This entry records calculated transverse speed of sound, shear modulus, elastic constant C12 and lattice parameter a for 14 crystals with the half-Heusler structure. All values were obtained with r2SCAN as implemented in the unnamed plane-wave code.

| crystal | transverse speed of sound (km/s) | shear modulus (GPa) | C12 (GPa) | a (Å) |
|---|---|---|---|---|
| TiNiSi | 4.5 | 105.0 | 109 | 5.54 |
| TaNiSi | 2.9 | 81.8 | 150 | 5.63 |
| NbNiSi | 3.4 | 78.7 | 141 | 5.64 |
| ZrPtSi | 2.8 | 69.5 | 128 | 6.11 |
| YNiBi | 2.5 | 54.6 | 41 | 6.45 |
| ScPdSb | 2.7 | 50.6 | 83 | 6.34 |
| LuAuSn | 2.1 | 48.4 | 69 | 6.60 |
| LuPtBi | 1.9 | 45.8 | 74 | 6.62 |
| YPtBi | 2.1 | 45.8 | 66 | 6.70 |
| YPdBi | 2.2 | 41.7 | 60 | 6.69 |
| CuAgPt | 1.5 | 27.1 | 117 | 5.83 |
| InCuAg | 1.3 | 13.6 | 72 | 6.12 |
| ZnGaAu | 1.0 | 10.7 | 93 | 6.04 |
| AlCuRh | 0.9 | 5.2 | 145 | 5.64 |

- Of the crystals in the table, YPtBi has the largest lattice parameter a (6.70 Å) and TiNiSi the smallest (5.54 Å).
- In most cases, a crystal with a higher elastic constant C12 has a smaller lattice parameter a.
- The tendency does not hold for NbNiSi and TiNiSi. Although the elastic constant C12 of NbNiSi is higher (141 GPa, compared with 109 GPa), its lattice parameter a of 5.64 Å is larger than the 5.54 Å of TiNiSi.
- Of the crystals in the table, 4 contain bismuth. Their mean lattice parameter a is 6.62 Å, while that of the other crystals is 5.95 Å.